Calculations with PW91, carried out in SIESTA, yielded the elastic constant C11, elastic constant C13, Debye temperature and elastic constant C12 of the 7 crystals that contain indium shown in the table.

| crystal | C11 (GPa) | C13 (GPa) | elastic Debye temperature (K) | C12 (GPa) |
|---|---|---|---|---|
| Sc2InN3 (I4/mmm) | 370.04 | 116.89 | 671.95 | 65.33 |
| ScInN2 (R-3m) | 356.87 | 87.43 | 580.35 | 101.12 |
| TaInO2 (P-6m2) | 277.12 | −4.40 | 327.17 | 115.62 |
| Ba3In2Cl2O5 (I4/mmm) | 117.85 | 33.67 | 282.63 | 78.55 |
| InH2F (P4/mmm) | 112.05 | 9.19 | 358.47 | 11.04 |
| AlIn2SbP2 (I-4m2) | 104.53 | 42.96 | 279.49 | 24.69 |
| LuAlIn2 (P4/mmm) | 102.68 | 41.46 | 229.08 | 38.44 |

The Debye temperature ranges from 229.08 K for LuAlIn2 to 671.95 K for Sc2InN3. Crystals with a higher Debye temperature tend to have a higher elastic constant C11 as well. One departure is seen for InH2F, whose Debye temperature of 358.47 K is higher than the 327.17 K of TaInO2, while its elastic constant C11 of 112.05 GPa is lower than the 277.12 GPa of TaInO2.